**Table of maximum zone-centre phonon frequency without LO shift, minimum optical phonon frequency and band gap for crystals that contain zirconium**

The maximum zone-centre phonon frequency without LO shift, minimum optical phonon frequency and band gap of 12 crystals that contain zirconium are tabulated below. I obtained them from calculations with GFN1-xTB, carried out in tblite.

```
crystal            max. phonon at Γ, no LO shift (cm⁻¹)  min. optical phonon at Γ (cm⁻¹)  band gap (eV)
ZrSi5N8 (F-43m)                                     889                           175.53          2.048
ZrSi4GeN8 (Pm)                                      996                            74.91          1.767
ZrSi5N8 (Pm)                                        948                            65.01          1.580
ZrSi5C6 (P31m)                                      792                           148.66          1.326
ZrSi3C4 (Amm2)                                      745                           115.41          1.216
ZrSi3C4 (P3m1)                                      821                            63.98          0.884
ZrTi3S8 (C222)                                      408                           −39.05          0.432
LiZr4CuS8 (F-43m)                                   377                            66.23          0.000
ZrTi2MoS8 (C2/m)                                    338                           −79.56          0.000
ZrWS4 (Pc)                                          390                            64.72          0.000
ZrTi3Se8 (C222)                                     260                           −62.89          0.000
Zr2CuSe4 (spinel)                                   249                            60.66          0.000
```

In general, a higher maximum zone-centre phonon frequency without LO shift goes with a larger band gap in this set, with some exceptions. One exception is ZrSi4GeN8: its maximum zone-centre phonon frequency without LO shift is higher than that of ZrSi5N8 (F-43m) (996 cm⁻¹ against 889 cm⁻¹), yet its band gap is smaller (1.767 eV against 2.048 eV). The phonon table uses negative numbers for imaginary frequencies. If the table contains one, the structure is not stable in the form shown, and I treat it accordingly.